# Calculated band gaps for crystals that contain lithium

The table below lists band gaps for 10 crystals that contain lithium, calculated with optB88-vdW in CP2K. Structural relaxation was done separately, with r2SCAN, before these runs. Unlike the other columns, mean atomic mass follows from the formula alone.

```
crystal,structure,band gap (eV),mean atomic mass (u)
LiAlO2,P4_12_12,4.878,16
NaLiC2,Imm2,3.667,13
Li2HN,R3m,2.813,7
LiHfTiBiO6,F-43m,1.412,54
Li9Bi2Sb,Immm,0.598,50
NaLiSe2,P6_3/mmc,0.479,47
LiZnAuSn,F-43m,0.000,97
LiInAuSn,F-43m,0.000,109
LiAgAuSn,F-43m,0.000,108
LiPtSi,half-Heusler,0.000,77
```

Crystals with a higher mean atomic mass mostly have a smaller band gap. LiAlO2 and Li2HN do not fit this pattern. Mean atomic mass is higher for LiAlO2 (16 u against 7 u), while its band gap is larger (4.878 eV against 2.813 eV). Of the crystals, 3 contain tin. Their band gap averages 0.000 eV, against 1.978 eV for the remainder.